# Sheets that contain sulfur, mean nearest-neighbour distance, interlayer binding energy and layer spacing

The data set covers 6 sheets that contain sulfur. For each of them the table gives the mean nearest-neighbour distance, interlayer binding energy and layer spacing, calculated with LDA in VASP.

```
crystal                            form  mean nearest-neighbour distance (Å)  binding energy of the two layers (J/m²)  layer spacing (Å)
WSeS                 parallel, S over W                               2.4344                                   0.2082               6.21
ZrS2     turned 180°, S over a deeper S                               2.5351                                   0.1770               5.75
MoTeS         parallel, S over a hollow                               2.4975                                   0.2128               6.53
SnS2     turned 180°, S over a deeper S                               2.5612                                   0.1728               5.72
WS2               turned 180°, S over S                               2.3900                                   0.0831               6.76
ZrSeS              parallel, Se over Se                               2.5752                                   0.2203               5.82
```

Of all the crystals here, ZrSeS has the largest mean nearest-neighbour distance (2.5752 Å) and WS2 the smallest mean nearest-neighbour distance (2.3900 Å). The layer spacing and the mean nearest-neighbour distance tend to run against each other: where the layer spacing is larger, the mean nearest-neighbour distance is mostly smaller. This does not hold for MoTeS and WSeS: MoTeS has the larger layer spacing of the two, 6.53 Å against 6.21 Å, and still the larger mean nearest-neighbour distance, 2.4975 Å against 2.4344 Å.